### Films that contain thorium: electron affinity and ionisation energy

Below are electron affinity and ionisation energy of 7 films that contain thorium. All values were calculated in VASP with PBEsol.

```
crystal            crystal structure                     film  electron affinity (eV)  ionisation energy (eV)
ThCo2As2(100)                 P4/nmm                    4.1 Å                    3.92                    4.05
Th5Si5Se4O16(110)                  –  13 Å, Se at the surface                    3.87                    5.47
Th5Si5S4O16(110)                   –   13 Å, S at the surface                    3.83                    5.94
ThZrAg2P2O2(100)                   –   8 Å, Zr at the surface                    3.78                    3.92
ThHfAg2P2O2(100)                   –   8 Å, Hf at the surface                    3.78                    4.01
ThS2(001)                       Pnma                   12.8 Å                    3.66                    5.16
ThSiO4(110)                        –   13 Å, O at the surface                    2.76                    7.09
```

Of all entries, ThSiO4(110) has the highest ionisation energy and ThZrAg2P2O2(100) the lowest ionisation energy, at 7.09 eV and 3.92 eV. No clear link between ionisation energy and electron affinity appears in these data.